**A table of density and mean nearest-neighbour distance for crystals of space group Pm-3m that contain carbon**

For this table we took 7 crystals of space group Pm-3m that contain carbon and ran revPBE calculations in GPAW to get their density and mean nearest-neighbour distance. The mean atomic mass in the table was not a calculated result. It followed directly from the formula.

```json
[
  {"crystal": "MgNi3C", "density (g/cm³)": 6.2, "mean atomic mass (u)": 42.5, "mean nearest-neighbour distance (Å)": 2.080},
  {"crystal": "Ti4CN3", "density (g/cm³)": 5.2, "mean atomic mass (u)": 30.7, "mean nearest-neighbour distance (Å)": 2.145},
  {"crystal": "Hf4CN3", "density (g/cm³)": 13.2, "mean atomic mass (u)": 96.0, "mean nearest-neighbour distance (Å)": 2.297},
  {"crystal": "Zr4CN3", "density (g/cm³)": 7.0, "mean atomic mass (u)": 52.4, "mean nearest-neighbour distance (Å)": 2.315},
  {"crystal": "Y3GaC", "density (g/cm³)": 5.0, "mean atomic mass (u)": 69.7, "mean nearest-neighbour distance (Å)": 2.645},
  {"crystal": "Y3PbC", "density (g/cm³)": 6.7, "mean atomic mass (u)": 97.2, "mean nearest-neighbour distance (Å)": 2.675},
  {"crystal": "Y3InC", "density (g/cm³)": 5.4, "mean atomic mass (u)": 78.7, "mean nearest-neighbour distance (Å)": 2.677}
]
```

We saw mean atomic mass follow mean nearest-neighbour distance in the main, so that a larger mean nearest-neighbour distance usually went with a higher mean atomic mass. Y3GaC and Hf4CN3 were among the cases that broke the trend. With 2.645 Å, Y3GaC had a mean nearest-neighbour distance that was larger than the 2.297 Å of Hf4CN3, and still its mean atomic mass of 69.7 u was lower than the 96.0 u of Hf4CN3. The mean nearest-neighbour distance alone did not settle the mean atomic mass. Hf4CN3 at 2.297 Å and Zr4CN3 at 2.315 Å were close in mean nearest-neighbour distance, yet their mean atomic masses were 96.0 u and 52.4 u. Of all the crystals, Y3InC had the largest mean nearest-neighbour distance, 2.677 Å, and MgNi3C had the smallest mean nearest-neighbour distance, 2.080 Å.